Using UPET at the PET-MAD-S 1.6 level, we obtain the mean nearest-neighbour distance and density of 11 crystals of space group I4_1/amd, listed in the table.

\begin{tabular}{lrr}
\hline
crystal & mean nearest-neighbour distance (Å) & density (g/cm³) \\
\hline
IrO2 & 1.98 & 10.27 \\
TiNb & 2.85 & 6.59 \\
NbWSi4 & 2.64 & 7.76 \\
SrSi2 & 2.61 & 3.46 \\
CaSi2 & 2.55 & 2.60 \\
HfTiO4 & 1.85 & 6.62 \\
VW & 2.68 & 13.15 \\
BaSi2 & 2.66 & 4.14 \\
Li2AgSn2 & 2.75 & 5.69 \\
NaReS4 & 2.26 & 3.37 \\
ScPO4 & 1.64 & 3.69 \\
\hline
\end{tabular}

We find no clear connection between the mean nearest-neighbour distance and the density here.